The table below lists the density of states near the Fermi level and mean nearest-neighbour distance of 10 films that contain tin, all calculated with PBEsol in Quantum ESPRESSO 7.5.

| crystal | crystal structure | film | DOS within 0.2 eV of the Fermi level (states/eV per atom) | mean nearest-neighbour distance (Å) |
|---|---|---|---|---|
| CdMo6Sn(0001) | – | 9 Å, Cd at the surface | 0.892 | 2.6577 |
| CaMnSn(100) | P4/nmm | 11.1 Å | 0.833 | 2.8088 |
| Ni6Cu2AuSn3(10-10) | P-3m1 | 10.9 Å | 0.624 | 2.4883 |
| AuSn4(001) | Ccce | 6.5 Å | 0.543 | 2.6954 |
| In5Sn(010) | C2/m | 5.1 Å | 0.498 | 3.0164 |
| AuPdSn8(010) | C222 | 11.6 Å | 0.451 | 2.7700 |
| RbSn3(0001) | – | 8 Å, Rb at the surface | 0.402 | 3.1252 |
| RbLi2Sn9(0001) | – | 8 Å, Li at the surface | 0.355 | 2.9398 |
| ZnSnSb2(001) | P-4m2 | 18.8 Å | 0.288 | 2.8700 |
| Si6SnC(11-20) | R3m | 11.2 Å | 0.259 | 2.1271 |

The largest mean nearest-neighbour distance in the table belongs to RbSn3(0001), at 3.1252 Å, and the smallest to Si6SnC(11-20), at 2.1271 Å. In this table there is no clear relation between the mean nearest-neighbour distance and the density of states near the Fermi level. Although CdMo6Sn(0001) and AuSn4(001) share practically the same mean nearest-neighbour distance (2.6577 Å, 2.6954 Å), their densities of states near the Fermi level of 0.892 states/eV per atom and 0.543 states/eV per atom are clearly apart.